This report covers 9 crystals of three elements. Their band gaps were obtained from B3LYP calculations carried out in VASP 6.6.1 and are given in the following table. The geometries were not relaxed in the present calculations. They had been relaxed earlier with PBEsol. The column for mean atomic mass requires no calculation, since it is determined by the formula.

| crystal | structure | band gap (eV) | mean atomic mass (u) |
|---|---|---|---|
| HfTeF2 | P4/mmm | 0.9 | 86.0 |
| SrBrF | P4/nmm | 6.8 | 62.2 |
| PbTiO3 | R3m | 3.7 | 60.6 |
| ZnSnO3 | R32 | 3.2 | 46.4 |
| ZnGeO2 | Pm | 3.4 | 42.5 |
| GeSiC2 | P-4m2 | 3.1 | 31.2 |
| SiGeO4 | Cmmm | 5.4 | 27.5 |
| Sc2AlN3 | C2/m | 2.0 | 26.5 |
| MgSiN2 | P3m1 | 3.3 | 20.1 |

A comparison of band gap and mean atomic mass across the table reveals no clear trend. The largest band gap in the table belongs to SrBrF (6.8 eV), the smallest to HfTeF2 (0.9 eV).